Here are 16 crystals that contain aluminium. Their elastic constant C12 and volume per atom were calculated with SevenNet-l3i5 in SevenNet 0.13.0.

```
crystal,structure,C12 (GPa),volume per atom (Å³)
AlGa3As2P2,P-4m2,27.25,22.2
Al8Sb3AsP4,R3m,39.27,24.5
Al2InAsP2,P3m1,40.09,23.4
Al2BiP,R-3m,46.47,21.4
Al8SbAs3P4,R3m,47.91,22.8
AlW4S8,F-43m,67.51,17.9
ScAl,CsCl type,77.65,19.3
Al4NiRu,R-3m,79.64,16.0
Zr10AlCd6Sn,P-31m,97.85,22.0
Al3NiCu,P3m1,100.96,14.3
NbAl10W,P312,109.91,15.8
Ta2Al3Co,R-3m,117.65,14.7
LaScAlBiO6,R3,138.81,13.6
La3TiAl2O9,P4/mmm,149.85,11.6
NbAlO4,I4_1/a,172.90,10.0
BaTiAl2O6,P4/mmm,177.27,10.5
```

The highest elastic constant C12 belongs to BaTiAl2O6 (177.27 GPa) and the lowest to AlGa3As2P2 (27.25 GPa). Crystals with a higher elastic constant C12 mostly have a smaller volume per atom. Zr10AlCd6Sn and AlW4S8 go against this: Zr10AlCd6Sn has the higher elastic constant C12 (97.85 GPa vs 67.51 GPa), yet its volume per atom is larger (22.0 Å³ vs 17.9 Å³). Another exception is Al2InAsP2 against AlGa3As2P2. The elastic constant C12 of Al2InAsP2 is higher, 40.09 GPa against 27.25 GPa, but its volume per atom of 23.4 Å³ is larger than the 22.2 Å³ of AlGa3As2P2. Split the table: the 4 crystals that contain oxygen average 159.71 GPa in elastic constant C12, the others 71.01 GPa. Calculations like these don't show whether all of these crystals can be made, and some exist only on paper.